The numbers below are calculated, not measured. They give Poisson's ratio and elastic constant C33 for 11 crystals of four elements, from PBE runs in VASP 6.6.1. The mean atomic mass column comes straight from the formula, not from the calculations.

```
crystal,structure,Poisson's ratio,C33 (GPa),mean atomic mass (u)
Cd2Hg2SeS3,P3m1,0.3585,81,100.1
AlGa3InSb5,R3m,0.2561,87,96.0
Cs2Rb2PCl,R-3m,0.2733,9,83.9
HgSiAsN,P3m1,0.3019,186,79.4
Ba2TaInO6,P4/mmm,0.2560,204,66.6
ScInCdO4,R3m,0.3746,216,48.0
Ga2InCuO4,P-6m2,0.3030,382,47.7
Zn2BeSeS2,P3m1,0.2876,149,47.1
KAuSeO6,P312,0.2872,49,45.7
Al2GaInO6,R3,0.2926,317,33.5
GaBPN,P3m1,0.1990,416,31.4
```

- Of all these crystals, ScInCdO4 has the highest Poisson's ratio and GaBPN the lowest. The values are 0.3746 and 0.1990.
- I see no clear link between Poisson's ratio and mean atomic mass in this table.
- The 4 crystals that contain gallium have a mean Poisson's ratio of 0.2627. The others average 0.3056.
- The Poisson's ratio is almost equal for AlGa3InSb5 (0.2561) and Ba2TaInO6 (0.2560). The mean atomic mass is not. It is 96.0 u for AlGa3InSb5 and 66.6 u for Ba2TaInO6.

Keep in mind that some of these crystals exist only on paper. The calculations do not tell us whether all of them can be made.